# Density and bulk modulus of crystals of three elements

Here are 14 crystals of three elements. For each I give the density and bulk modulus as I calculated them at the PBEsol level with GPAW.

| crystal | density (g/cm³) | bulk modulus (GPa) |
|---|---|---|
| TaNbN2 (Imm2) | 11.793 | 352 |
| Lu2Mg3Sc (P-3m1) | 5.382 | 49 |
| GaFe2Co3 (P4/mmm) | 8.768 | 208 |
| FeRu2Sn (Heusler) | 10.760 | 224 |
| Al4As3P (Pm-3m) | 4.286 | 93 |
| LuTiRu2 (Heusler) | 11.138 | 183 |
| Li6SeS2 (I4/mmm) | 2.107 | 40 |
| Y4PTe3 (Pm-3m) | 6.030 | 75 |
| AlIn2Sb3 (P3m1) | 5.293 | 47 |
| Ta3NbC4 (Pm-3m) | 12.939 | 340 |
| YVAl6 (I4mm) | 3.734 | 97 |
| Ba3GeTe4 (Pm-3m) | 5.309 | 34 |
| Ge2SnO6 (C2) | 4.529 | 29 |
| Na2LiSb (P6_3mc) | 2.815 | 20 |

Of all the crystals here, TaNbN2 has the highest bulk modulus, 352 GPa, and Na2LiSb the lowest bulk modulus, 20 GPa. As far as I can see, density and bulk modulus tend to rise together here. I'd point out Ba3GeTe4 and YVAl6 as a counterexample. Ba3GeTe4 has a density of 5.309 g/cm³ and YVAl6 one of 3.734 g/cm³, while their bulk moduli are 34 GPa and 97 GPa, so the bulk modulus of Ba3GeTe4 is lower. Lu2Mg3Sc is another exception: its density is higher than that of Al4As3P (5.382 g/cm³ against 4.286 g/cm³), yet its bulk modulus is lower (49 GPa against 93 GPa).